Using Quantum ESPRESSO with PBEsol, we computed the longitudinal speed of sound, band gap and elastic constant C12 of 8 crystals that contain nitrogen, and the table reports the results.

\begin{tabular}{lrrrr}
\hline
crystal & structure & longitudinal speed of sound (km/s) & band gap (eV) & C12 (GPa) \\
\hline
TaW2N3 & P-6m2 & 6.39 & 0.00 & 192.0 \\
ZrTaCN & P4/mmm & 7.19 & 0.00 & 260.1 \\
Zr2TiTaN4 & P4/mmm & 7.66 & 0.00 & 133.5 \\
CuPN2 & I-42d & 8.28 & 1.77 & 168.8 \\
Al4P3N & P-43m & 8.31 & 0.44 & 78.8 \\
YScN2 & P4/nmm & 8.38 & 0.00 & 91.3 \\
CaMg2N2 & P-3m1 & 8.39 & 2.15 & 65.3 \\
ScAl2N3 & I-4m2 & 9.02 & 2.36 & 57.5 \\
\hline
\end{tabular}

As a rule, though not without exceptions, the crystals with the higher elastic constants C12 show the lower longitudinal speeds of sound. Compared with TaW2N3, ZrTaCN has a higher elastic constant C12 (260.1 GPa versus 192.0 GPa) but a longitudinal speed of sound that is higher (7.19 km/s versus 6.39 km/s), contrary to the general tendency.